The table lists the band gaps of 13 crystals of the CsCl type, calculated with HSE06@PBE in GPAW. The crystal structures had been relaxed with PBE beforehand. The mean atomic mass comes from the formula alone, not from the calculations.

| crystal | mean atomic mass (u) | band gap (eV) |
|---|---|---|
| InI | 120.9 | 1.42 |
| NaCl | 29.2 | 5.22 |
| CsAu | 164.9 | 1.24 |
| KBr | 59.5 | 4.95 |
| CsI | 129.9 | 4.58 |
| KCl | 37.3 | 6.09 |
| KI | 83.0 | 4.14 |
| RbAu | 141.2 | 0.49 |
| NaI | 74.9 | 3.11 |
| NaBr | 51.4 | 3.96 |
| NaF | 21.0 | 7.82 |
| CsCl | 84.2 | 6.28 |
| CsH | 67.0 | 3.51 |

Crystals with a higher mean atomic mass mostly have a smaller band gap. CsCl and NaBr run against this tendency. CsCl has the higher mean atomic mass, 84.2 u against 51.4 u, but its band gap, 6.28 eV, is larger than the 3.96 eV of NaBr. The values NaF 7.82 eV, NaCl 5.22 eV, NaBr 3.96 eV, NaI 3.11 eV show the band gap falling at every step down the group. The band gap ranges from 0.49 eV for RbAu to 7.82 eV for NaF. Mean band gap: 5.86 eV for the 3 crystals that contain chlorine, 3.52 eV for the rest.